### The outward shift of the neighbours and maximum shift of a host atom of point defects in crystals that contain aluminium

The table below lists the outward shift of the neighbours and maximum shift of a host atom of 11 point defects in crystals that contain aluminium, as calculated with MEAM in LAMMPS.

| crystal | crystal structure | defect | mean outward shift of neighbours (Å) | max. shift of a host atom (Å) |
|---|---|---|---|---|
| Al2Pt | antifluorite | Pt vacancy, cell of 47 atoms | -0.01 | 0.01 |
| TiAlNi6 | P4/mmm | Ti vacancy, cell of 31 atoms | -0.02 | 0.03 |
| Al | P6_3/mmc | Al vacancy (site 2 of 2), cell of 35 atoms | -0.03 | 0.04 |
| AlFe | CsCl type | Al-on-Fe antisite, cell of 32 atoms | 0.06 | 0.06 |
| AlN | wurtzite | N vacancy, +1% biaxial strain in the (0001) plane, cell of 35 atoms | 0.05 | 0.06 |
| Al3Fe5 | Im-3m | Fe-on-Al antisite, cell of 32 atoms | 0.03 | 0.07 |
| TiAlNi2 | Heusler | Ni vacancy, cell of 31 atoms | -0.04 | 0.11 |
| Al5Ni | P2/m | Ni-on-Al antisite (next to 10 Al and 2 Ni), cell of 36 atoms | -0.06 | 0.15 |
| Ti3AlN4 | P-43m | N vacancy, cell of 31 atoms | 0.03 | 0.15 |
| AlCo | CsCl type | Al vacancy, cell of 31 atoms | 0.17 | 0.17 |
| Al3Pt2 | P-3m1 | Al vacancy (11-fold site), −0.8% biaxial strain in the (0001) plane, cell of 29 atoms | -0.04 | 0.19 |

In this table, maximum shift of a host atom and outward shift of the neighbours show no clear relation to each other. The largest outward shift of the neighbours in the table belongs to the Al vacancy in AlCo, at 0.17 Å, and the smallest to the Ni-on-Al antisite in Al5Ni, at -0.06 Å. If we separate the 3 crystals that contain nickel from the rest, we find a mean outward shift of the neighbours of -0.04 Å for them and of 0.03 Å for the others.